In SIESTA 5.4.2, we ran revPBE+D3 calculations on 7 crystals of three elements. The table holds the resulting formation energy, maximum zone-centre phonon frequency without LO shift and density. Keep in mind that the mean atomic mass is given by the formula. It is not an output of the calculations.

| crystal | structure | formation energy (eV/atom) | max. phonon at Γ, no LO shift (cm⁻¹) | mean atomic mass (u) | density (g/cm³) |
|---|---|---|---|---|---|
| Hg3SeS2 | Imm2 | -0.25 | 286.1 | 124.14 | 7.6 |
| GaIn2Sb3 | I-4m2 | -0.15 | 205.8 | 110.77 | 5.4 |
| Cd2AsI | P3m1 | -0.31 | 217.0 | 106.66 | 5.3 |
| Zn2CdTe3 | C222_1 | -0.31 | 196.1 | 104.33 | 5.6 |
| Al5BiP4 | I-4 | -0.48 | 433.3 | 46.78 | 3.5 |
| Sr2CaO3 | P-3m1 | -2.95 | 470.6 | 43.89 | 4.5 |
| Al5SbP4 | I-4 | -0.54 | 435.2 | 38.06 | 2.9 |

The maximum zone-centre phonon frequency without LO shift ranges from 196.1 cm⁻¹ for Zn2CdTe3 to 470.6 cm⁻¹ for Sr2CaO3. In most cases, the crystals whose maximum zone-centre phonon frequency without LO shift is higher are those whose formation energy is lower. One exception is Hg3SeS2, whose maximum zone-centre phonon frequency without LO shift of 286.1 cm⁻¹ is higher than the 196.1 cm⁻¹ of Zn2CdTe3, whilst its formation energy, -0.25 eV/atom, is higher than -0.31 eV/atom.